### Computed values for crystals that contain bismuth: bulk modulus, transverse speed of sound and volume per atom

The following data cover 7 crystals that contain bismuth. Their bulk modulus, transverse speed of sound and volume per atom were calculated with AM05, using SIESTA.

| crystal | bulk modulus (GPa) | transverse speed of sound (km/s) | volume per atom (Å³) |
|---|---|---|---|
| LiBiCl6 (R-3) | 17.5 | 1.4 | 24.520 |
| NaMgBi (P4/nmm) | 23.9 | 1.6 | 28.984 |
| BBiO4 (I-4) | 32.6 | 1.5 | 13.660 |
| BaMg2Bi2 (P-3m1) | 35.5 | 1.9 | 33.816 |
| LiBiF6 (R-3) | 36.7 | 1.9 | 13.101 |
| MgSn2Bi2 (R-3m) | 43.1 | 1.6 | 29.854 |
| YBi (rock salt) | 61.2 | 2.0 | 30.479 |

The bulk modulus ranges from 17.5 GPa for LiBiCl6 to 61.2 GPa for YBi. The bulk moduli and transverse speeds of sound broadly rise together: crystals with a higher bulk modulus mostly show a higher transverse speed of sound. The tendency does not hold for MgSn2Bi2 and BaMg2Bi2. Here the crystal with the higher bulk modulus, MgSn2Bi2 (43.1 GPa against 35.5 GPa), has the lower transverse speed of sound (1.6 km/s against 1.9 km/s).